Crystals that contain aluminium: effective hole mass and band gap

Here are 8 crystals that contain aluminium with their effective hole mass and band gap. These values come from r2SCAN+D4 calculations run in VASP.

| crystal | hole mass (mₑ) | band gap (eV) |
|---|---|---|
| Al2Ga3P5 (R3m) | 0.286 | 1.780 |
| AlAs (wurtzite) | 0.334 | 2.122 |
| GaAlN2 (P3m1) | 0.689 | 3.446 |
| AlSb (wurtzite) | 0.244 | 1.410 |
| AlP (zinc blende) | 0.368 | 1.906 |
| Al2SbP (P3m1) | 0.281 | 0.730 |
| AlInAsP (Pmm2) | 0.230 | 1.476 |
| Al4SbAs3 (Amm2) | 0.253 | 1.112 |

If you sort by band gap, GaAlN2 comes out on top with 3.446 eV and Al2SbP at the bottom with 0.730 eV. Looking down the columns, crystals with a larger effective hole mass usually also show a larger band gap. Compare Al2SbP with AlInAsP. Although Al2SbP has the larger effective hole mass, 0.281 mₑ against 0.230 mₑ, its band gap of 0.730 eV is smaller than that of AlInAsP, 1.476 eV.